### Survey of maximum atomic spin moment and band gap on the k-point mesh in crystals of space group I4/mmm

This table brings together the maximum atomic spin moment and band gap on the k-point mesh of 17 crystals of space group I4/mmm. The numbers come from calculations with PBE+U in VASP. Zero stands for any gap under 0.1 eV. The mean atomic mass listed for each crystal is fixed by its formula and is not an outcome of the calculations.

\begin{tabular}{lrrr}
\hline
crystal & max. spin moment of an atom (μB) & gap on the k-point mesh (eV) & mean atomic mass (u) \\
\hline
Sr5Mn2BiO10 & 3.56 & 0.0 & 50.94 \\
CoNi6O8 & 1.75 & 0.0 & 35.94 \\
CsFe2Ag2F7 & 3.77 & 1.6 & 49.44 \\
Lu3Mn2O7 & 4.19 & 0.0 & 62.23 \\
K3Fe2F7 & 3.77 & 3.4 & 30.16 \\
EuCr4Tl8 & 6.76 & 0.0 & 153.46 \\
La4Fe3O10 & 4.18 & 0.0 & 51.95 \\
CsRb2Fe2F7 & 3.77 & 3.7 & 45.71 \\
Ba3Li2V4O13 & 0.91 & 0.0 & 38.07 \\
Gd2In10Ni & 6.99 & 0.0 & 117.03 \\
Sr3Mn2O7 & 3.00 & 0.6 & 40.39 \\
RbK2Fe2F7 & 3.77 & 3.5 & 34.03 \\
Li4Ni3O3F4 & 1.75 & 3.7 & 23.42 \\
Ca2CoSbO6 & 3.08 & 1.2 & 35.68 \\
Cs2KMnF6 & 3.82 & 1.7 & 47.38 \\
Sr2MnIn2O6 & 4.00 & 0.0 & 50.53 \\
EuCuC4 & 6.80 & 0.0 & 43.93 \\
\hline
\end{tabular}

Among these crystals, Gd2In10Ni has the largest maximum atomic spin moment, at 6.99 μB, while Ba3Li2V4O13 has the smallest maximum atomic spin moment, at 0.91 μB. There is a general tendency for a larger maximum atomic spin moment to come with a higher mean atomic mass, with some exceptions. An exception to this trend shows up with Sr5Mn2BiO10 and EuCuC4. Although Sr5Mn2BiO10 has the higher mean atomic mass of the two (50.94 u against 43.93 u), its maximum atomic spin moment is smaller, at 3.56 μB against 6.80 μB. The 9 crystals that contain oxygen have a mean maximum atomic spin moment of 2.94 μB, compared with 4.93 μB for the rest.